Sheets that contain hafnium and their band gap and effective hole mass

Here we collect 11 sheets that contain hafnium. For each one the table gives the band gap and effective hole mass, calculated with r2SCAN+D3(BJ) using GPAW.

```
crystal            form  band gap (eV)  hole mass (mₑ)
ZrHfTiS6   single layer          1.068             0.2
HfSe2          2 layers          0.895             0.2
Zr2HfSe6       3 layers          0.776             0.2
Hf2SnS6        2 layers          1.361             0.4
ZrHfSn2S8      2 layers          1.610             0.4
Hf3SeS5        2 layers          1.441             0.3
ZrHfSe4        2 layers          0.803             0.2
Hf2Se3S        3 layers          0.876             0.2
ZrHfS4         2 layers          1.474             0.3
Hf3Se5S    single layer          1.065             0.2
Hf2TiS6        2 layers          0.849             0.2
```

The largest band gap in the table belongs to ZrHfSn2S8 (1.610 eV). The smallest band gap belongs to Zr2HfSe6 (0.776 eV). If you compare pairs of crystals, the one with the larger band gap mostly also has the larger effective hole mass. The tendency does not hold for ZrHfS4 and Hf2SnS6. The band gap of ZrHfS4 is 1.474 eV and that of Hf2SnS6 is 1.361 eV, but the effective hole mass of ZrHfS4 (0.3 mₑ) is smaller than that of Hf2SnS6 (0.4 mₑ). Taking only the 8 crystals that contain sulfur, the mean band gap comes to 1.218 eV. The rest of the table gives 0.825 eV.